## Table of ionisation energy and minimum direct gap for films with (010) faces

This table covers 11 films with (010) faces. For each crystal it gives the ionisation energy and minimum direct gap. The values come from calculations with LDA, run in SIESTA 5.4.2. The structures used here were not relaxed with the same method. Their relaxation had been done with PBE.

```
crystal          crystal structure              film  ionisation energy (eV)  minimum direct gap (eV)
GaAlSb2(010)                    Cm            11.0 Å                   4.755                      0.7
ZrTiPb2O6(010)                Amm2            16.1 Å                   5.472                      2.4
K2Au2GeSe4(010)               Fddd            10.5 Å                   5.250                      1.5
TaNbO5(010)                 P2_1/m             5.8 Å                   6.313                      2.3
Si2N2O(010)                 Cmc2_1            11.1 Å                   6.858                      3.0
Cs3ClO(010)                   Pnma             9.0 Å                   2.113                      1.5
Si5Ge(010)                    Imm2  11.7 Å, H-capped                   4.678                      0.9
Li2TaNbO6(010)                Amm2            10.0 Å                   7.754                      2.8
Si2Ge2SnC(010)                  Cm             7.4 Å                   4.709                      0.4
AlGaInAs3(010)                Imm2             6.2 Å                   5.176                      0.8
YTaO4(010)                    P2/c            16.6 Å                   7.738                      4.1
```

Among these crystals, the ionisation energy is highest for Li2TaNbO6(010) (7.754 eV). It is lowest for Cs3ClO(010) (2.113 eV). In most cases, the crystal with the higher ionisation energy also has the larger minimum direct gap.

GaAlSb2(010) and Cs3ClO(010) form an exception. GaAlSb2(010) has the higher ionisation energy of the two, with 4.755 eV against 2.113 eV. Its minimum direct gap, however, is smaller, with 0.7 eV against 1.5 eV. The mean ionisation energy is 7.268 eV for the 3 crystals that contain tantalum. It is 4.876 eV for all other crystals.